This table collects 14 films with (010) faces together with their surface energy, work function and density of states near the Fermi level. The values come from calculations with PBE, run in VASP.

| crystal | crystal structure | film | surface energy (J/m²) | work function (eV) | DOS within 0.2 eV of the Fermi level (states/eV per atom) |
|---|---|---|---|---|---|
| TiTaNbC3(010) | Imm2 | 6.7 Å | 1.5 | 3.47 | 0.270 |
| TaWMo2(010) | Cmm2 | 9.1 Å | 2.8 | 4.64 | 0.807 |
| NaY2ScS4(010) | C2/m | 9.7 Å | 0.9 | 2.59 | 0.438 |
| WMo3Si8(010) | Immm | 11.8 Å | 2.4 | 4.47 | 0.395 |
| TiW(010) | Cmmm | 6.8 Å | 2.5 | 4.66 | 1.630 |
| ZrGe(010) | Pnma | 7.9 Å | 1.5 | 3.50 | 0.528 |
| W3Mo2(010) | Fmmm | 6.8 Å | 3.1 | 4.79 | 0.920 |
| ZrHf2MoC4(010) | C2/m | 6.5 Å | 2.9 | 3.62 | 0.402 |
| V3Ga(010) | Cmmm | 6.2 Å | 1.8 | 4.53 | 1.221 |
| ZrHfWN3(010) | Imm2 | 8.9 Å | 1.2 | 2.59 | 0.384 |
| Si2GeSnC2(010) | Cm | 5.2 Å | 1.3 | 4.93 | 0.408 |
| MoGe2(010) | Pnma | 7.0 Å | 1.7 | 4.50 | 0.465 |
| CoAuSi2(010) | Pmn2_1 | 16.4 Å | 1.2 | 4.82 | 0.377 |
| Li2CrO3(010) | Cc | 12.7 Å | 0.8 | 4.90 | 0.358 |

In this table, the work function and the density of states near the Fermi level are not related in any clear way. A similar work function does not mean a similar density of states near the Fermi level: TaWMo2(010) and TiW(010) have 4.64 eV and 4.66 eV, but 0.807 states/eV per atom and 1.630 states/eV per atom. The crystals that contain zirconium, 3 in all, have a mean work function of 3.24 eV, while the other crystals have a mean of 4.39 eV.